We report maximum shift of a host atom, outward shift of the neighbours and defect formation energy of 10 point defects in crystals that contain nitrogen, all computed with SevenNet-0 using SevenNet.

| crystal | crystal structure | defect | max. shift of a host atom (Å) | mean outward shift of neighbours (Å) | defect formation energy (eV) |
|---|---|---|---|---|---|
| Ta2Nb3N5 | P-6m2 | Nb-on-Ta antisite, cell of 40 atoms | 0.024 | 0.02 | 0.043 |
| Zr2HfTi3N6 | Cm | Zr vacancy (site 2 of 2), cell of 35 atoms | 0.134 | 0.06 | 3.180 |
| ZrN | rock salt | Zr vacancy, cell of 31 atoms | 0.064 | 0.06 | −0.378 |
| Y2Sc3N5 | C2/m | Y-on-Sc antisite (site 1 of 2), cell of 30 atoms | 0.077 | 0.07 | 0.566 |
| HfTiN2 | Cmmm | Ti vacancy (site 1 of 2), cell of 23 atoms | 0.111 | 0.09 | 3.029 |
| Ti4AlInN2 | P-6m2 | In-on-Ti antisite (site 1 of 2), cell of 32 atoms | 0.166 | 0.09 | 3.273 |
| ScN | rock salt | Sc vacancy, cell of 53 atoms | 0.144 | 0.14 | 7.360 |
| ScAlInN3 | P3m1 | Sc-on-Al antisite (site 2 of 2), cell of 36 atoms | 0.178 | 0.15 | −1.092 |
| Al2GaIn3N6 | P3m1 | In-on-Al antisite (site 2 of 2), cell of 36 atoms | 0.218 | 0.21 | 2.409 |
| ScAlN2 | R3m | Al vacancy, cell of 27 atoms | 0.426 | 0.40 | 7.917 |

The maximum shift of a host atom is largest for the Al vacancy in ScAlN2, at 0.426 Å, and smallest for the Nb-on-Ta antisite in Ta2Nb3N5, at 0.024 Å. A larger outward shift of the neighbours tends to go with a larger maximum shift of a host atom. One departure: the Y-on-Sc antisite in Y2Sc3N5 exceeds the Zr vacancy in Zr2HfTi3N6 in outward shift of the neighbours (0.07 Å against 0.06 Å), while its maximum shift of a host atom of 0.077 Å is smaller than the 0.134 Å of the Zr vacancy in Zr2HfTi3N6. A mean maximum shift of a host atom of 0.247 Å holds for the 4 crystals that contain aluminium, compared with 0.092 Å for the others.